## Calculated net spin moments per atom of crystals that contain iron

This table holds calculated net spin moments per atom for 9 crystals that contain iron. The method is LDA (VWN), and the program is FLEUR MaX-R8.1. The geometries come from an earlier relaxation with PBEsol. The mean atomic mass is not a calculated result. It follows from the formula.

```
crystal          structure  net moment per atom (μB)  mean atomic mass (u)
LaFeBi2O6               R3                      0.50                  70.9
FeNi3           Cu3Au type                      1.16                  58.0
Fe3W            Cu3Au type                      0.30                  87.8
FeCo             CsCl type                      2.19                  57.4
Mn2Fe2Co10NiPd      I4/mmm                      1.15                  61.0
FeMoB                P-62m                      0.37                  54.2
MnFe9PdPt               Pm                      2.02                  71.6
Fe9CoPdPt               Pm                      2.17                  71.9
FeCo3           Cu3Au type                      1.73                  58.2
```

The net spin moment per atom is largest for FeCo, at 2.19 μB, and smallest for Fe3W, at 0.30 μB. No clear link between net spin moment per atom and mean atomic mass appears here. Mean net spin moment per atom: 1.81 μB for the 4 crystals that contain cobalt, 0.87 μB for the rest. With almost equal net spin moments per atom, 2.19 μB and 2.17 μB, FeCo and Fe9CoPdPt still differ clearly in mean atomic mass: 57.4 u against 71.9 u.